Calculations with r2SCAN+rVV10 in VASP 6.6.1 were carried out for 10 crystals of two elements. The table gives the resulting density of states near the Fermi level and volume per atom.

| crystal | structure | DOS within 0.2 eV of the Fermi level (states/eV per atom) | volume per atom (Å³) |
|---|---|---|---|
| CoNi | CsCl type | 1.1 | 10.84 |
| AlRh7 | Fm-3m | 0.9 | 13.61 |
| LaAu | CsCl type | 0.8 | 26.41 |
| TiS | NiAs type | 0.6 | 14.75 |
| PbSb | P6/mmm | 0.5 | 30.02 |
| TaAu3 | P4/mmm | 0.5 | 17.31 |
| PdTe2 | CdI2 type | 0.5 | 24.58 |
| TaAs2 | I4/mmm | 0.4 | 16.56 |
| WB | Cmcm | 0.4 | 10.28 |
| CdCu2 | I4/mmm | 0.3 | 14.15 |

Comparing the volume per atom with the density of states near the Fermi level across the table reveals no clear pattern. CoNi shows the highest density of states near the Fermi level, 1.1 states/eV per atom, whereas CdCu2 shows the lowest, 0.3 states/eV per atom.